This table covers 10 crystals that contain germanium. For each crystal it gives density of states near the Fermi level and volume per atom, as calculated with mBEEF in VASP 6.6.1.

```
crystal,structure,DOS within 0.2 eV of the Fermi level (states/eV per atom),volume per atom (Å³)
TiNi4Ge3,Im-3m,0.711,12.331
PdGe,zinc blende,0.455,21.591
CrCo2Ge,Heusler,0.438,11.355
PdGe,NiAs type,0.421,16.442
AuGe4,Ccce,0.377,18.384
GaNi4Ge3,Im-3m,0.366,12.174
LiCo2Ge,Heusler,0.347,10.417
MnCo2Ge,Heusler,0.320,11.289
TiCo2Ge,Heusler,0.205,12.112
Ge3Sn,P-4m2,0.030,26.091
```

Sorting the table by the volume per atom does not bring the densities of states near the Fermi level into any clear order.